# Distance to the site's neighbours and maximum atomic spin moment for a set of point defects in crystals that contain zirconium

We calculated the distance to the site's neighbours and maximum atomic spin moment of 14 point defects in crystals that contain zirconium with r2SCAN. The calculations used VASP. The table gives the results.

```
crystal     crystal structure                      defect  mean distance to neighbours (Å)  max. spin moment of an atom (μB)
Zr3Si3N8                   R3  Ge-doped, cell of 28 atoms                            2.379                               0.1
ZrHfGe2O8                 I-4  Al-doped, cell of 24 atoms                            1.795                               0.1
Cs2ZrI6                 Fm-3m  Sb-doped, cell of 36 atoms                            2.937                               0.1
Zr3TiO8                 P-43m  Bi-doped, cell of 48 atoms                            2.103                               0.2
ZrPtSe2S2                   –                25% I, sheet                            3.173                               0.3
ZrO2                   P2_1/c                      25% Lu                            2.244                               0.3
ZrNi4Sn                 F-43m  Sb-doped, cell of 24 atoms                            2.895                               0.3
MgZrTiO5                 Amm2                        5% N                            2.122                               0.5
ZrHfSi2O8               P-4m2                     6.25% N                            1.914                               0.6
Zr4Co7Si6               Im-3m   W-doped, cell of 34 atoms                            2.692                               0.7
ZrGaCo2               Heusler  Al-doped, cell of 32 atoms                            2.595                               0.8
Sr2ZrRuO6                I4/m                     16.7% F                            2.213                               0.8
NaZr2CoF11               C2/m                     9.09% O                            1.939                               3.2
ZrMnF6                  Fm-3m  In-doped, cell of 32 atoms                            2.099                               4.6
```

The distance to the site's neighbours is largest for ZrPtSe2S2 with 25% I, at 3.173 Å, and smallest for Al-doped ZrHfGe2O8, at 1.795 Å. Here, knowing the distance to the site's neighbours says little about the maximum atomic spin moment. The 6 crystals that contain oxygen have a mean distance to the site's neighbours of 2.065 Å. The others have a mean of 2.589 Å.